# Crystals of space group Cmmm that contain oxygen: density and longitudinal speed of sound

This table covers 15 crystals of space group Cmmm that contain oxygen. Its columns hold the density and longitudinal speed of sound, which we obtain from PET-OMat-S calculations in UPET. The formula fixes the mean atomic mass, so no calculation enters it.

```
crystal    density (g/cm³)  mean atomic mass (u)  longitudinal speed of sound (km/s)
NbFeO4                 5.1                 35.46                                7.55
TiNbRu2O8              5.8                 39.24                                7.47
TaMoO4                 7.6                 56.82                                6.39
VPbO4                  7.2                 53.69                                6.05
VIr3O8                 9.6                 62.97                                6.14
WMoO6                  5.1                 46.97                                7.72
TiNbMn2O8              4.8                 31.55                                7.98
Ta2VO6                 7.8                 56.54                                6.13
Ta3RuO8                9.1                 64.33                                6.23
TaV4RuO12              5.8                 37.65                                7.56
HfNbO4                 7.4                 55.90                                6.55
TiTa2NbO8              7.4                 52.56                                6.63
Ir2RuWO8               9.9                 66.45                                6.21
TiNbCr2O8              4.7                 31.06                                8.30
VMnO4                  4.7                 28.31                                8.35
```

The longitudinal speed of sound is highest for VMnO4 and lowest for VPbO4: 8.35 km/s against 6.05 km/s. The longitudinal speed of sound and the density mostly move in opposite directions in this table. Compare Ta3RuO8 and VPbO4. The longitudinal speed of sound of Ta3RuO8 is higher, 6.23 km/s against 6.05 km/s, but its density is higher: 9.1 g/cm³ against 7.2 g/cm³. On average, the longitudinal speed of sound is 7.60 km/s for the 4 crystals that contain titanium and 6.81 km/s for the others. Ta2VO6 and Ir2RuWO8 have nearly the same longitudinal speed of sound, 6.13 km/s and 6.21 km/s, yet their density differs clearly: 7.8 g/cm³ against 9.9 g/cm³.